Here we give the band gaps of 8 crystals that contain indium. The values come from r2SCAN0 calculations in VASP. Before these calculations, all structures had been relaxed with PBEsol. Unlike the other columns, the mean atomic mass follows directly from the formula.

```json
[
  {"crystal": "AlInBiAs (Pmm2)", "mean atomic mass (u)": 106.43, "band gap (eV)": 0.395},
  {"crystal": "InSe (Pnnm)", "mean atomic mass (u)": 96.90, "band gap (eV)": 1.708},
  {"crystal": "Y2ScInN4 (P4mm)", "mean atomic mass (u)": 49.20, "band gap (eV)": 2.459},
  {"crystal": "ScIn3O6 (R3)", "mean atomic mass (u)": 48.54, "band gap (eV)": 4.835},
  {"crystal": "InAlN2 (Pmc2_1)", "mean atomic mass (u)": 42.45, "band gap (eV)": 3.562},
  {"crystal": "Al2InN3 (P-3m1)", "mean atomic mass (u)": 35.13, "band gap (eV)": 5.050},
  {"crystal": "Sc2AlInO6 (P-6m2)", "mean atomic mass (u)": 32.77, "band gap (eV)": 5.175},
  {"crystal": "ScInSi2O7 (C2)", "mean atomic mass (u)": 29.81, "band gap (eV)": 6.612}
]
```

In most cases, a crystal with a higher mean atomic mass has a smaller band gap. This is a tendency, not a law. Compare ScIn3O6 and InAlN2: mean atomic mass 48.54 u and 42.45 u, band gap 4.835 eV and 3.562 eV. Here the crystal with the higher mean atomic mass has the larger band gap, against the trend. Group the crystals that contain oxygen. There are 3 of them, with a mean band gap of 5.541 eV. The others average 2.635 eV. Of all crystals here, ScInSi2O7 has the largest band gap. Its value is 6.612 eV. The smallest band gap belongs to AlInBiAs, with 0.395 eV.